**Volume per atom, density and minimum direct gap across a set of crystals that contain tellurium**

For this exercise we calculated the volume per atom, density and minimum direct gap of 9 crystals that contain tellurium with PW91, using VASP, and collected the results in the table. No calculation is behind the mean atomic mass. The formula of each crystal determines it.

| crystal | volume per atom (Å³) | mean atomic mass (u) | density (g/cm³) | minimum direct gap (eV) |
|---|---|---|---|---|
| GaAgTe2 (I-42d) | 31.60 | 108 | 5.685 | 0.2 |
| Pb3TeSe2 (P-3m1) | 31.64 | 151 | 7.935 | 0.5 |
| CdTe (zinc blende) | 36.28 | 120 | 5.493 | 0.6 |
| MgCdTeS (P3m1) | 29.79 | 74 | 4.130 | 0.6 |
| Li3GaPbTe4 (P-43m) | 31.96 | 90 | 4.665 | 0.7 |
| ZnCdTe2 (P-4m2) | 32.77 | 108 | 5.485 | 0.7 |
| GeTe (R3m) | 28.22 | 100 | 5.892 | 0.8 |
| MoTe2O9 (Cmmm) | 14.95 | 41 | 4.582 | 1.4 |
| CaTe (rock salt) | 32.59 | 84 | 4.272 | 2.6 |

The density ranges from 4.130 g/cm³ for MgCdTeS to 7.935 g/cm³ for Pb3TeSe2. Compare the mean atomic mass with the density: where one is higher, the other is usually higher too. A counterexample is found in CdTe and GeTe: 120 u against 100 u in mean atomic mass, so CdTe has the higher mean atomic mass, but 5.493 g/cm³ against 5.892 g/cm³ in density, so its density is lower. CdTe ends up less dense than GeTe even with the heavier atoms. The volume per atom settles it: 36.28 Å³ for CdTe against 28.22 Å³ for GeTe. Since density is just mean atomic mass divided by volume per atom, that difference in volume is the whole reason.